**Calculated ionisation energy, electron affinity and band gap of films with (001) faces that contain oxygen**

The table below summarises the ionisation energy, electron affinity and band gap of 11 films with (001) faces that contain oxygen. All values were obtained from r2SCAN calculations performed in VASP 6.6.1. Prior to these calculations, all structures were relaxed using PBEsol.

```
crystal	crystal structure	film	ionisation energy (eV)	electron affinity (eV)	band gap (eV)
TiGe2O6(001)	C2	5.8 Å	7.6	4.8	2.829
Ti2SO3(001)	–	9 Å, S at the surface	7.5	5.2	2.317
TiO2(001)	rutile	5.9 Å	7.1	4.1	3.099
Ti3S2O4(001)	–	7 Å, S at the surface	7.1	5.8	1.323
NbInO4(001)	P2/c	10.3 Å	7.0	3.8	3.179
NaTaO3(001)	Pnma	10.9 Å	6.6	3.2	3.423
LiAlO2(001)	P4_12_12	9.4 Å	6.6	2.1	4.491
In2O3(001)	C2/c	10.6 Å	6.5	4.7	1.824
HfO2(001)	I4_1/amd	5.2 Å	6.1	1.7	4.405
AgAsO2(001)	C2	6.3 Å	5.2	2.6	2.595
Mg2ZnO3(001)	I4/mmm	6.3 Å	4.7	2.0	2.734
```

On the whole, the data show a positive tendency, with a higher ionisation energy mostly found alongside a larger electron affinity. Ti3S2O4(001) and TiGe2O6(001) run counter to this tendency. The electron affinity of Ti3S2O4(001) (5.8 eV) exceeds that of TiGe2O6(001) (4.8 eV), whereas the ionisation energy of Ti3S2O4(001) (7.1 eV) is lower than that of TiGe2O6(001) (7.6 eV).